The table below lists the mean nearest-neighbour distance and lattice parameter c of 6 crystals of space group P4bm, all of which were calculated with MACE-MPA-0 in MACE.

```
crystal     mean nearest-neighbour distance (Å)  c (Å)
Y3Si6N11                                 1.8228  4.881
Na3V6N11                                 1.9178  5.154
Ba2ZrSi2O8                               1.8423  5.252
Ba2HfSi2O8                               1.8378  5.259
Ba2TiSi2O8                               1.8072  5.308
Ba2CrSi2O8                               1.8015  5.336
```

There is a tendency in the table for a larger lattice parameter c to go together with a smaller mean nearest-neighbour distance, even if not every crystal fits it. Ba2ZrSi2O8 does not follow this trend, however: its lattice parameter c is larger than that of Y3Si6N11 (5.252 Å against 4.881 Å), yet its mean nearest-neighbour distance, 1.8423 Å, is larger than the 1.8228 Å of Y3Si6N11. The series Ba2TiSi2O8 5.308 Å, Ba2ZrSi2O8 5.252 Å, Ba2HfSi2O8 5.259 Å shows no steady trend in lattice parameter c as one element is replaced by the next one down its group.